Table of band gap, minimum optical phonon frequency and maximum zone-centre phonon frequency without LO shift: crystals of three elements

Using GPAW and LDA, the band gap, minimum optical phonon frequency and maximum zone-centre phonon frequency without LO shift were calculated for 9 crystals of three elements. The results are tabulated below.

| crystal | structure | band gap (eV) | min. optical phonon at Γ (cm⁻¹) | max. phonon at Γ, no LO shift (cm⁻¹) |
|---|---|---|---|---|
| BPO4 | I-4 | 7.395 | 234 | 1113.0 |
| CsLiSe | P4/nmm | 2.147 | 58 | 358.4 |
| ScInSe3 | P6_3/mmc | 0.149 | 32 | 322.0 |
| In3SbP2 | I-4m2 | 0.000 | 43 | 308.3 |
| Rb2PdTe2 | Immm | 0.526 | 43 | 208.7 |
| HfPdSn | half-Heusler | 0.444 | 157 | 198.2 |
| NaAuSe | P6_3/mmc | 0.000 | 18 | 163.5 |
| HgCdTe2 | P3m1 | 0.000 | 23 | 150.1 |
| TaNbRu2 | Heusler | 0.000 | 100 | 147.2 |

Crystals with a larger band gap tend to have a higher maximum zone-centre phonon frequency without LO shift as well, although the trend is not without exceptions. Rb2PdTe2 and ScInSe3 run counter to this tendency. Rb2PdTe2 has the larger band gap of the two, 0.526 eV against 0.149 eV, but a lower maximum zone-centre phonon frequency without LO shift, 208.7 cm⁻¹ against 322.0 cm⁻¹.